Crystals that contain ruthenium: net spin moments per atom

This table holds calculated net spin moments per atom for 9 crystals that contain ruthenium. The method is HSE06, and the program is the unnamed code. Structure relaxation was done separately, with PBEsol. Mean atomic mass comes straight from the formula, not from the calculations.

| crystal | mean atomic mass (u) | net moment per atom (μB) |
|---|---|---|
| ZrRuN2 (P4/mmm) | 55.1 | 0.070 |
| Sr2NbRuO6 (I4/m) | 46.5 | 0.100 |
| Sr3ZrRuO7 (I4mm) | 47.3 | 0.173 |
| Ba2RuSnO6 (Fm-3m) | 59.0 | 0.200 |
| SrCaRu2O6 (P4_2/mcm) | 42.6 | 0.400 |
| SrRuO3 (I4/mcm) | 47.3 | 0.400 |
| SrCaRu2O6 (I-42m) | 42.6 | 0.400 |
| SrRuO3 (cubic perovskite) | 47.3 | 0.400 |
| MnRuGe (P6_3/mmc) | 76.2 | 1.212 |

Sorting by net spin moment per atom does not bring the mean atomic mass into any clear order. The net spin moment per atom ranges from 0.070 μB for ZrRuN2 up to 1.212 μB for MnRuGe.